# Films with (001) faces compared by band gap, ionisation energy and electron affinity

The following table gives calculated band gap, ionisation energy and electron affinity for 13 films with (001) faces. The calculations used HSE06 and were carried out in Quantum ESPRESSO. The structures used here were first relaxed with r2SCAN. The tabulated values were then calculated on those fixed structures.

```
crystal       crystal structure    film  band gap (eV)  ionisation energy (eV)  electron affinity (eV)
CaMoO4(001)              I4_1/a   5.7 Å          5.115                     8.5                     3.3
NaHS(001)                P2_1/m  11.6 Å          4.305                     5.9                     1.6
SiO2(001)                rutile   6.7 Å          4.340                     8.0                     3.7
LiScO2(001)            P4_12_12   8.2 Å          4.581                     5.9                     1.4
CaBr2(001)               rutile   4.4 Å          5.857                     8.2                     2.3
CsAgCl2(001)               Cmcm   8.3 Å          4.140                     6.4                     2.3
SrS(001)              rock salt   9.0 Å          3.601                     5.1                     1.5
MgNb2S4(001)               Pnnm   6.7 Å          0.554                     4.4                     3.9
La3SiI5(001)                P-1   9.1 Å          1.046                     4.3                     3.2
BaO(001)              rock salt   8.4 Å          2.938                     3.8                     0.9
TiO2(001)                rutile   7.4 Å          3.121                     6.6                     3.5
CaCl2(001)                 Pnnm  10.3 Å          6.214                     7.7                     1.5
CdCl2(001)                 Pnnm   9.7 Å          3.613                     8.2                     4.6
```

The largest band gap in the table belongs to CaCl2(001), and the smallest band gap belongs to MgNb2S4(001). In most rows, a larger band gap is paired with a higher ionisation energy. Treat this as a tendency, not a rule. LiScO2(001) and CdCl2(001) go against this tendency. The band gap of LiScO2(001) (4.581 eV) is larger than that of CdCl2(001) (3.613 eV), yet its ionisation energy (5.9 eV) is lower than the ionisation energy of CdCl2(001) (8.2 eV). SrS(001) and CdCl2(001) are close in band gap, at 3.601 eV and 3.613 eV, while their ionisation energy differs noticeably: 5.1 eV for SrS(001), 8.2 eV for CdCl2(001).